## Maximum gap near the Fermi level and defect formation energy of nitrogen vacancies in crystals that contain nitrogen

Below are 8 nitrogen vacancies in crystals that contain nitrogen. For each one, the table shows the maximum gap near the Fermi level and defect formation energy that come out of our PBE calculations in Quantum ESPRESSO 7.5.

| crystal | crystal structure | defect | max. gap near the Fermi level (eV) | defect formation energy (eV) |
|---|---|---|---|---|
| YSc2InN4 | C2/m | N vacancy (next to 2 In, 3 Sc and 1 Y), cell of 31 atoms | 0.5 | 2.2 |
| Al2GaIn3N6 | P3m1 | N vacancy (next to 1 Ga and 3 In), cell of 35 atoms | 0.5 | 1.2 |
| Al4GaInN6 | Cm | N vacancy (site 3 of 6), cell of 35 atoms | 2.2 | 4.8 |
| AlBN2 | R3m | N vacancy (next to 1 B), cell of 27 atoms | 2.6 | 4.3 |
| ScInN2 | P4/mmm | N vacancy (next to 4 In and 2 Sc), cell of 31 atoms | 0.3 | 1.5 |
| LiSiNO | Pca2_1 | N vacancy, cell of 31 atoms | 2.1 | 5.3 |
| YSc4N5 | Immm | N vacancy (site 1 of 3), cell of 29 atoms | 0.6 | 3.2 |
| AlGaIn2N4 | Pm | N vacancy (next to 1 Ga and 3 In), cell of 31 atoms | 1.5 | 1.6 |

The N vacancy in AlBN2 has the largest maximum gap near the Fermi level in the table, 2.6 eV, and the N vacancy in ScInN2 has the smallest, 0.3 eV. Defect formation energy and maximum gap near the Fermi level tend to move together here: a higher defect formation energy usually comes with a larger maximum gap near the Fermi level. The N vacancy in LiSiNO breaks this: its defect formation energy is 5.3 eV against 4.3 eV for the N vacancy in AlBN2, so it has the higher defect formation energy, yet its maximum gap near the Fermi level of 2.1 eV is smaller than the 2.6 eV of the N vacancy in AlBN2.

We treat all defects as neutral, and we take their energies for atoms exchanged with the pure elements.